## Ionisation energy, electron affinity and band gap for a set of films with (100) faces that contain oxygen

Calculations with LDA, performed in Quantum ESPRESSO, provide the ionisation energy, electron affinity and band gap of the 7 films with (100) faces that contain oxygen gathered in the following table. The crystal structures entering these calculations had been relaxed with PBEsol in a prior step.

| crystal | crystal structure | film | ionisation energy (eV) | electron affinity (eV) | band gap (eV) |
|---|---|---|---|---|---|
| GaInO3(100) | C2/m | 12.7 Å | 7.1 | 5.30 | 1.759 |
| ZrO2(100) | P4_2/nmc | 9.0 Å | 5.5 | 2.48 | 2.993 |
| Zr3Se2O4(100) | – | 8 Å, Se at the surface | 6.6 | 4.85 | 1.772 |
| Nb2O5(100) | C2/m | 6.4 Å | 6.1 | 4.17 | 1.959 |
| SiO2(100) | rutile | 18.9 Å | 8.8 | 4.30 | 4.499 |
| Hf5S2O8(100) | – | 12 Å, S at the surface | 6.7 | 5.30 | 1.381 |
| HfO2(100) | rutile | 7.2 Å | 7.9 | 4.06 | 3.795 |

A larger electron affinity generally goes along with a smaller band gap in this set. Not every pair follows this pattern. Although SiO2(100) has a larger electron affinity than ZrO2(100), 4.30 eV versus 2.48 eV, its band gap of 4.499 eV is larger than that of ZrO2(100), which is 2.993 eV.